For each of 9 films that contain strontium, minimum direct gap, ionisation energy and electron affinity are given. These were obtained with r2SCAN+D3(BJ)-ATM, run in the unnamed code.

```
crystal            crystal structure    film  minimum direct gap (eV)  ionisation energy (eV)  electron affinity (eV)
Sr2ZnAsP(110)                 Cmc2_1  16.3 Å                      1.0                    2.73                    1.68
SrCa4O5(010)                    C2/m   6.8 Å                      2.6                    3.66                    1.06
SrCaZn4P4(010)                  C2/m   8.0 Å                      1.7                    4.16                    2.57
Sr2ZnCu2S2O2(100)             I4/mmm   7.9 Å                      1.2                    4.18                    3.02
KSrCO3F(11-20)                 P-6m2   5.2 Å                      4.2                    5.51                    1.27
SrAlGaSe4(100)                P4/nbm  15.3 Å                      2.6                    6.34                    3.84
Sr2ZrTiO6(100)                  I4/m  11.1 Å                      3.4                    6.38                    2.94
SrTa2O6(11-20)                 P-31m   5.3 Å                      4.9                    6.94                    2.03
SrCl2(100)                      Pnnm  16.5 Å                      5.8                    7.75                    2.01
```

A tendency is seen: as the minimum direct gap rises, the ionisation energy mostly rises with it. The trend is not followed by SrCa4O5(010) and Sr2ZnCu2S2O2(100). The minimum direct gap of SrCa4O5(010) is larger (2.6 eV, against 1.2 eV for Sr2ZnCu2S2O2(100)), while the ionisation energy of SrCa4O5(010), at 3.66 eV, is lower than the 4.18 eV of Sr2ZnCu2S2O2(100). The mean minimum direct gap is 1.3 eV for the 3 crystals that contain zinc and 3.9 eV for all others. The largest minimum direct gap is found for SrCl2(100) (5.8 eV), the smallest for Sr2ZnAsP(110) (1.0 eV).